**Table of density of states near the Fermi level, maximum atomic spin moment and mean nearest-neighbour distance: crystals of space group P4/mmm that contain rhodium**

For 8 crystals of space group P4/mmm that contain rhodium, density of states near the Fermi level, maximum atomic spin moment and mean nearest-neighbour distance were calculated with PBEsol, using VASP 6.6.1. The table gives the results.

```
crystal     DOS within 0.2 eV of the Fermi level (states/eV per atom)  max. spin moment of an atom (μB)  mean nearest-neighbour distance (Å)
Fe4Co3Rh                                                          0.8                               2.8                                 2.45
SmIn5Rh                                                           1.7                               5.4                                 2.88
Co2RhRu                                                           1.4                               0.9                                 2.54
Al4CoPtRh2                                                        0.5                               0.4                                 2.54
Co2NiRh                                                           1.4                               1.7                                 2.48
Al2CoRh                                                           0.4                               0.2                                 2.49
Al3Co2Rh                                                          0.4                               0.0                                 2.48
Fe2CoRh                                                           0.8                               2.9                                 2.47
```

Sorting by density of states near the Fermi level brings out a trend. A higher density of states near the Fermi level generally means a larger maximum atomic spin moment. The tendency does not always hold. For Co2RhRu, the density of states near the Fermi level is higher than for Fe4Co3Rh (1.4 states/eV per atom against 0.8 states/eV per atom), and still its maximum atomic spin moment is smaller (0.9 μB against 2.8 μB). Mean maximum atomic spin moment: 0.2 μB for the 3 crystals that contain aluminium, 2.7 μB for the others. The maximum atomic spin moment ranges from 0.0 μB for Al3Co2Rh to 5.4 μB for SmIn5Rh.